The unnamed code was used to calculate the elastic constant C44 and basal-plane product of resistivity and mean free path of 14 crystals of three elements with r2SCAN, and the results were entered in the table.

```
crystal           C44 (GPa)  basal-plane product of resistivity and mean free path (×10⁻¹⁶ Ω m²)
BaAlGe (P-6m2)         36.0                                                                 18.1
TaCo2Rh (P4/mmm)      193.4                                                                 11.2
ZrVC2 (P-6m2)         136.9                                                                 29.7
Cu2AgRh (P3m1)         39.9                                                                  6.5
TiAl2Cu (P4/mmm)      105.8                                                                 15.3
CuIr2W (P4/mmm)       170.2                                                                  5.3
TiTaN2 (P-6m2)        123.3                                                                 17.4
TaNbN (P3m1)          111.5                                                                 11.5
PtRhRu2 (I4/mmm)      225.6                                                                  4.0
NbAlC2 (P3m1)         111.5                                                                 46.7
TiAl2Rh (P3m1)         66.5                                                                  8.9
ZrNbSi (P3m1)          57.8                                                                 10.4
Nb2SiC (P-6m2)        131.6                                                                 17.3
TiIr2W (P4/mmm)       122.6                                                                  7.3
```

No crystal in the table exceeded NbAlC2 in basal-plane product of resistivity and mean free path, which came to 46.7 ×10⁻¹⁶ Ω m², and none fell below PtRhRu2, at 4.0 ×10⁻¹⁶ Ω m². In these data, the basal-plane product of resistivity and mean free path did not follow the elastic constant C44 in any recognisable way.